# Table of density of states near the Fermi level and mean nearest-neighbour distance for films that contain titanium

Each row is one of 15 films that contain titanium. The columns hold the density of states near the Fermi level and mean nearest-neighbour distance. We calculated them in Quantum ESPRESSO 7.5 with PBEsol.

| crystal | crystal structure | film | DOS within 0.2 eV of the Fermi level (states/eV per atom) | mean nearest-neighbour distance (Å) |
|---|---|---|---|---|
| Ti3CN2(010) | Immm | 6.3 Å | 0.30 | 2.06 |
| ZrHf2Ti2N5(010) | Imm2 | 6.6 Å | 0.39 | 2.13 |
| Ti2NbN3(10-10) | P-3m1 | 10.4 Å | 0.44 | 2.02 |
| TiNbO4(100) | Cmmm | 13.2 Å | 0.48 | 1.91 |
| HfTi2N3(001) | Immm | 4.6 Å | 0.50 | 2.10 |
| TiAu4(100) | I4/m | 12.9 Å | 0.53 | 2.76 |
| TiAlRu2(110) | – | 9 Å, Al at the surface | 0.61 | 2.55 |
| HfTiCuRu(110) | P4mm | 8.8 Å | 0.89 | 2.58 |
| TiAl(110) | P4/mmm | 12.0 Å | 0.90 | 2.77 |
| TiSe(100) | Pnma | 6.4 Å | 0.91 | 2.48 |
| TiS(11-20) | WC type | 8.1 Å | 0.93 | 2.40 |
| TiCd(100) | P4/nmm | 8.6 Å | 1.05 | 2.76 |
| Ti2Pd(100) | I4/mmm | 7.7 Å | 1.28 | 2.67 |
| TiNb2(001) | – | 10 Å, Ti at the surface | 1.29 | 2.76 |
| HfTi2(100) | C2/m | 4.8 Å | 1.64 | 2.66 |

In most cases a higher density of states near the Fermi level goes with a larger mean nearest-neighbour distance. TiS(11-20) and TiAu4(100) break the pattern. TiS(11-20) has the higher density of states near the Fermi level, at 0.93 states/eV per atom against 0.53 states/eV per atom. Its mean nearest-neighbour distance, 2.40 Å, is smaller than the 2.76 Å of TiAu4(100). Compare HfTi2(100) with TiAl(110) as well. For HfTi2(100), the density of states near the Fermi level is higher: 1.64 states/eV per atom against 0.90 states/eV per atom. The mean nearest-neighbour distance of HfTi2(100) is smaller all the same, with 2.66 Å against 2.77 Å. The 4 crystals that contain nitrogen have a mean density of states near the Fermi level of 0.41 states/eV per atom. For the others the mean is 0.96 states/eV per atom.